**Calculated transverse speed of sound, shear modulus and mean nearest-neighbour distance of crystals of space group P2/m**

Using PET-OMat-S as implemented in UPET 0.3.1, the transverse speed of sound, shear modulus and mean nearest-neighbour distance of 8 crystals of space group P2/m were calculated. The results are shown below.

| crystal | transverse speed of sound (km/s) | shear modulus (GPa) | mean nearest-neighbour distance (Å) |
|---|---|---|---|
| CaGa2C2 | 3.589 | 58 | 2.118 |
| CoNiRu2Si8 | 2.536 | 34 | 2.349 |
| VPdTe2S2 | 1.906 | 21 | 2.481 |
| Al2NiCu | 3.008 | 51 | 2.552 |
| Na4MnNiCl8 | 2.180 | 12 | 2.571 |
| Fe2Co2NiPd3 | 2.826 | 78 | 2.574 |
| TiTaRu2 | 2.017 | 46 | 2.661 |
| Ge3SeS2 | 2.665 | 34 | 2.743 |

The mean nearest-neighbour distance ranges from 2.118 Å for CaGa2C2 to 2.743 Å for Ge3SeS2. In this table, the transverse speed of sound and the mean nearest-neighbour distance show no clear relation to each other.